The table lists the maximum gap near the Fermi level and maximum shift of a host atom of 10 point defects in crystals that contain gallium, calculated with PBE in VASP.

```
crystal     crystal structure                                                                                         defect  max. gap near the Fermi level (eV)  max. shift of a host atom (Å)
GaIn4As2P3                 Cm                                                               P interstitial, cell of 31 atoms                               0.312                          0.786
Al5Ga3As8                P3m1                                                               O interstitial, cell of 49 atoms                               0.866                          0.592
GaInP2                    R3m  P vacancy (next to 1 Ga and 3 In), +1.5% biaxial strain in the (0001) plane, cell of 27 atoms                               0.864                          0.404
GaF3                     R-3c                                                              Ga interstitial, cell of 33 atoms                               3.029                          0.265
AlGa2InO6                  R3                                                     Ga vacancy (site 1 of 2), cell of 39 atoms                               2.284                          0.262
MgScGaO4                  R3m                                            O vacancy (next to 1 Mg and 3 Sc), cell of 27 atoms                               2.060                          0.233
GaP                  wurtzite                                                                    P vacancy, cell of 35 atoms                               0.692                          0.202
GaIn5N6                  P3m1                                                      N vacancy (site 5 of 6), cell of 35 atoms                               0.228                          0.185
Ga4InP5                  Imm2                                              In-on-Ga antisite (site 2 of 2), cell of 30 atoms                               1.208                          0.143
GaAlN2                   P3m1                                              Ga-on-Al antisite (site 1 of 3), cell of 48 atoms                               2.427                          0.063
```

In these results, maximum shift of a host atom and maximum gap near the Fermi level did not appear to be related in any clear way. Of all entries, the maximum gap near the Fermi level of the Ga interstitial in GaF3 was largest (3.029 eV), and that of the N vacancy in GaIn5N6 was smallest (0.228 eV). The 4 crystals that contain phosphorus had a mean maximum gap near the Fermi level of 0.769 eV, the others one of 1.816 eV.